This table contains calculated values of maximum shift of a host atom and outward shift of the neighbours for 17 point defects in crystals that contain nitrogen. All calculations were done in SevenNet 0.13.0 using SevenNet-l3i5.

| crystal | crystal structure | defect | max. shift of a host atom (Å) | mean outward shift of neighbours (Å) |
|---|---|---|---|---|
| GaN | rock salt | N vacancy, cell of 31 atoms | 0.01 | 0.01 |
| Sc5Al3N8 | P-6m2 | Al-on-Sc antisite (site 3 of 3), cell of 48 atoms | 0.15 | −0.13 |
| Zr4CN3 | Pm-3m | N vacancy, cell of 31 atoms | 0.02 | 0.02 |
| InAlN2 | I-42d | Al-on-In antisite, cell of 32 atoms | 0.19 | −0.19 |
| ZrN | rock salt | Zr vacancy, cell of 31 atoms | 0.09 | 0.09 |
| Sc3In2N5 | Immm | In-on-Sc antisite (site 2 of 2), cell of 30 atoms | 0.06 | 0.04 |
| InN | wurtzite | N vacancy, cell of 35 atoms | 0.17 | −0.11 |
| AlW2N | P6_3/mmc | W vacancy, cell of 31 atoms | 0.20 | 0.09 |
| HfTi3CN3 | R3m | Ti-on-Hf antisite, cell of 32 atoms | 0.03 | −0.03 |
| ZrHfN2 | P-3m1 | N vacancy (next to 6 Hf), cell of 31 atoms | 0.09 | 0.00 |
| Ga2PN | P3m1 | N vacancy (site 1 of 3), cell of 35 atoms | 0.46 | 0.04 |
| Al2Ga3InN6 | Cm | Al-on-Ga antisite (site 1 of 3), cell of 36 atoms | 0.06 | −0.05 |
| AlB5N6 | P31m | N vacancy (site 1 of 3), cell of 35 atoms | 0.39 | 0.02 |
| ZrHf3N4 | I4/mmm | N vacancy (next to 4 Hf and 2 Zr), cell of 31 atoms | 0.04 | −0.01 |
| ScInN2 | P3m1 | In-on-Sc antisite, cell of 36 atoms | 0.11 | 0.07 |
| Hf2TiNb3N6 | P3m1 | N vacancy (site 3 of 6), cell of 47 atoms | 0.07 | −0.02 |
| Sc4AlN5 | R-3m | Al-on-Sc antisite (site 1 of 2), cell of 40 atoms | 0.07 | −0.07 |

A clear trend of the maximum shift of a host atom with the outward shift of the neighbours is not found for these crystals.